**Table of volume per atom and Young's modulus, crystals that contain zinc**

For 15 crystals that contain zinc, the volume per atom and Young's modulus were calculated with PBEsol using the unnamed code. The results are collected in the following table.

| crystal | volume per atom (Å³) | Young's modulus (GPa) |
|---|---|---|
| ZnAlIr4B4 (C2/m) | 11.082 | 311.06 |
| Mg3ZnO4 (Pmmm) | 9.445 | 264.37 |
| Zn2NiPt (Pmmm) | 12.778 | 188.33 |
| ZnGaIn3CdO8 (R3m) | 12.688 | 143.06 |
| SrZnCuGe2 (I-4m2) | 18.680 | 113.22 |
| Zn2GePbP4 (I-4) | 21.530 | 103.84 |
| ZnF2 (rutile) | 11.604 | 96.95 |
| HfZn3 (Fm-3m) | 15.459 | 89.58 |
| ZrZn4Sb2As2 (P4/mmm) | 21.767 | 78.03 |
| MgZn2CdS4 (P3m1) | 21.353 | 63.03 |
| K2ZnCdP2 (P-6m2) | 25.596 | 58.87 |
| Zn2CdSe3 (P6_3mc) | 24.195 | 58.75 |
| MgZnCd2Te3Se (P1) | 30.617 | 42.20 |
| Mg2Zn2CdTe5 (I-4m2) | 31.266 | 41.98 |
| MgZn2Cd3Te6 (P31m) | 31.886 | 41.49 |

Of the crystals in the table, ZnAlIr4B4 has the highest Young's modulus (311.06 GPa) and MgZn2Cd3Te6 the lowest (41.49 GPa). In most cases, a crystal with a larger volume per atom has a lower Young's modulus. Comparing Zn2NiPt with ZnF2 gives a counterexample. The volume per atom is larger for Zn2NiPt (12.778 Å³ against 11.604 Å³), while the Young's modulus is higher (188.33 GPa against 96.95 GPa). Taking the 7 crystals that contain cadmium as a group gives a mean Young's modulus of 64.20 GPa, compared with 155.67 GPa for the rest of the table.